The following table holds density and formation energy of 9 crystals that contain magnesium, as computed with MS2 in VASP.

```
crystal             density (g/cm³)  formation energy (eV/atom)
Mg3Sn (Cu3Au type)             3.60                      −0.163
Li2MgSn (Heusler)              3.58                      −0.352
MgHfO3 (P4mm)                  6.18                      −3.012
MgTiO3 (P4mm)                  3.24                      −2.873
Mg2TlCd (F-43m)                6.61                       0.026
Mg2ZnN2 (P-3m1)                4.22                      −0.312
MgAl (Imma)                    2.24                       0.021
MgSiO3 (R-3)                   3.81                      −2.899
Mg4HfTiO8 (P222_1)             4.82                      −3.147
```

For this set, knowing the density tells us little about the formation energy. We split the table: 4 crystals contain oxygen and average −2.983 eV/atom for the formation energy, the remaining ones −0.156 eV/atom. Mg2TlCd has the highest formation energy in the table, at 0.026 eV/atom, and Mg4HfTiO8 the lowest, at −3.147 eV/atom.